We calculated the volume per atom, elastic constant C33 and elastic constant C12 of 7 crystals of space group P3m1 with PBE, using VASP, and collected the results in the table.

| crystal | volume per atom (Å³) | C33 (GPa) | C12 (GPa) |
|---|---|---|---|
| Si7GeC8 | 10.702 | 521.63 | 101.3 |
| Al2GaBN4 | 9.789 | 502.40 | 208.2 |
| LiYSO | 17.900 | 221.53 | 86.4 |
| Al2BSb2As | 24.089 | 150.13 | 34.3 |
| La2LuYO6 | 14.883 | 140.71 | 135.2 |
| Zn3CdS4 | 21.584 | 125.14 | 47.7 |
| Pb2SeS | 34.974 | 49.12 | 49.3 |

- In most cases a crystal with a higher elastic constant C12 than another has a smaller volume per atom.
- Not every pair follows this. For La2LuYO6 and Si7GeC8 the elastic constant C12 is 135.2 GPa and 101.3 GPa, and the volume per atom is 14.883 Å³ and 10.702 Å³, so La2LuYO6 has the higher elastic constant C12 but the larger volume per atom.
- The 3 crystals that contain sulfur have a mean volume per atom of 24.819 Å³, the others one of 14.866 Å³.

Since PBE usually gives volumes a bit larger than measured, its densities tend to be a bit too low.